The values in the table were obtained from PBE calculations in CP2K and cover the minimum direct gap, ionisation energy and electron affinity of 7 sheets that contain tungsten. The geometries came from an earlier relaxation with rev-vdW-DF2.

| crystal | form | minimum direct gap (eV) | ionisation energy (eV) | electron affinity (eV) |
|---|---|---|---|---|
| WTe2 | single layer | 1.110 | 4.0 | 2.9 |
| WMoTe4 | 2 layers | 1.008 | 4.6 | 3.7 |
| WSe2 | 2 layers | 1.592 | 4.9 | 3.5 |
| WS2 | 4 layers | 1.831 | 5.2 | 4.0 |
| WO2 | parallel, O over a hollow | 1.732 | 6.3 | 5.1 |
| WBr2O2 | 2 layers | 0.809 | 6.8 | 6.1 |
| WO2F2 | 2 layers | 3.007 | 8.8 | 6.8 |

Of the crystals in the table, WO2F2 had the highest ionisation energy, at 8.8 eV, and WTe2 the lowest ionisation energy, at 4.0 eV. The electron affinity and the ionisation energy mostly rose together: crystals with a larger electron affinity generally showed a higher ionisation energy. Comparing WMoTe4 with WSe2 went against the tendency: the electron affinity of WMoTe4 was larger (3.7 eV against 3.5 eV), yet its ionisation energy was lower (4.6 eV against 4.9 eV). Splitting the table gave a mean ionisation energy of 7.3 eV for the 3 crystals that contain oxygen and of 4.7 eV for the rest.